For 10 crystals that contain nickel, the formation energy, mean nearest-neighbour distance and density were calculated with VASP 6.6.1 at the rVV10 level. The results are given in the table. The column for the mean atomic mass is given by the formula and does not depend on the calculations.

<table>
<tr><th>crystal</th><th>formation energy (eV/atom)</th><th>mean atomic mass (u)</th><th>mean nearest-neighbour distance (Å)</th><th>density (g/cm³)</th></tr>
<tr><td>CdNiSb3 (I4mm)</td><td>0.23</td><td>107.3</td><td>2.734</td><td>6.97</td></tr>
<tr><td>MnCoNi2B2 (Fmm2)</td><td>−0.21</td><td>42.1</td><td>2.136</td><td>7.80</td></tr>
<tr><td>Ni2RuSi6 (P-3m1)</td><td>−0.22</td><td>43.0</td><td>2.387</td><td>4.99</td></tr>
<tr><td>Ni2PtSi6 (P-3m1)</td><td>−0.23</td><td>53.4</td><td>2.380</td><td>5.98</td></tr>
<tr><td>CoNi2Si6 (P-3m1)</td><td>−0.29</td><td>38.3</td><td>2.331</td><td>4.76</td></tr>
<tr><td>CoNiSi (Pnma)</td><td>−0.42</td><td>48.6</td><td>2.325</td><td>7.35</td></tr>
<tr><td>Al4Ni3Ag (P4/mmm)</td><td>−0.50</td><td>49.0</td><td>2.547</td><td>6.10</td></tr>
<tr><td>Al4Ni3Ru (P4/mmm)</td><td>−0.68</td><td>48.1</td><td>2.530</td><td>6.33</td></tr>
<tr><td>Al4Ni3Pt (P4/mmm)</td><td>−0.71</td><td>59.9</td><td>2.541</td><td>7.69</td></tr>
<tr><td>CdNiCl4 (C2/m)</td><td>−1.02</td><td>52.2</td><td>2.480</td><td>3.86</td></tr>
</table>

- The mean nearest-neighbour distance ranges from 2.136 Å for MnCoNi2B2 to 2.734 Å for CdNiSb3.
- The mean atomic mass and the mean nearest-neighbour distance are found to rise together in most cases.
- Ni2PtSi6 goes against this: its mean atomic mass is higher than that of Al4Ni3Ru (53.4 u against 48.1 u), yet its mean nearest-neighbour distance is smaller (2.380 Å against 2.530 Å).